### Crystals of space group P3m1: mean nearest-neighbour distance and density

The table lists the mean nearest-neighbour distance and density of 18 crystals of space group P3m1, calculated with GFN1-xTB in tblite 0.8.0. Mean atomic masses are obtained from the formulas, independently of any calculation.

```
crystal	mean atomic mass (u)	mean nearest-neighbour distance (Å)	density (g/cm³)
In4SbAs3	100.73	2.6555	5.64
CuAgBr2	82.81	2.5598	4.96
SiGe6Sn5	88.12	2.5418	5.31
AlGaIn4As6	83.79	2.5373	5.39
Ga3SbAs4	78.83	2.4954	5.18
Si3Ge4Sn	61.69	2.4708	4.23
WMoSeS3	75.82	2.4526	7.10
Ga2InAsP2	65.19	2.4506	4.57
W3MoSeS7	79.24	2.4334	7.61
TaW3SeS7	86.32	2.4312	8.37
Si7Sn	39.41	2.4309	2.84
AlGa3As3N	59.37	2.2989	4.77
Si20SnC3	29.85	2.2256	2.57
Ga4SbN3	55.33	2.0856	5.76
Ti3WCN3	47.68	2.0670	8.18
B3PN2	15.24	1.6322	3.22
SiC5	14.69	1.5968	3.35
AlB5N6	13.76	1.5850	3.38
```

In the table, In4SbAs3 has the largest mean nearest-neighbour distance, at 2.6555 Å, and AlB5N6 has the smallest mean nearest-neighbour distance, at 1.5850 Å. In most cases, a crystal whose mean atomic mass is higher also has a larger mean nearest-neighbour distance. TaW3SeS7 and Ga3SbAs4 run against this tendency. TaW3SeS7 has the higher mean atomic mass, 86.32 u against 78.83 u, but its mean nearest-neighbour distance, 2.4312 Å, is smaller than the 2.4954 Å of Ga3SbAs4.